This table holds calculated values of the formation energy, density and mean nearest-neighbour distance for 8 crystals of two elements. All calculations used r2SCAN and were run in VASP 6.6.1.

```
crystal  structure  formation energy (eV/atom)  density (g/cm³)  mean nearest-neighbour distance (Å)
Ru3Mo2        P3m1                      0.0975            11.41                               2.6824
Hg2Pt       P4/mmm                     −0.0821            14.62                               2.8132
VMo3         Fm-3m                     −0.1056             9.35                               2.6938
La3Ni2         R-3                     −0.2268             7.00                               2.8282
TiGe     NiAs type                     −0.4906             5.58                               2.6213
Pd2Si       I4/mmm                     −0.6267             8.68                               2.4657
Y5Si3     P6_3/mcm                     −0.8093             4.43                               2.9451
GeO2        I4/mmm                     −1.6674             2.72                               1.7195
```

As a rule, the formation energy tends to be higher where the density is higher. Against the tendency, the formation energy of Hg2Pt is lower than that of Ru3Mo2 (−0.0821 eV/atom against 0.0975 eV/atom), even though Hg2Pt has the higher density (14.62 g/cm³ against 11.41 g/cm³). Ru3Mo2 has the highest formation energy in the table, 0.0975 eV/atom, and GeO2 the lowest, −1.6674 eV/atom.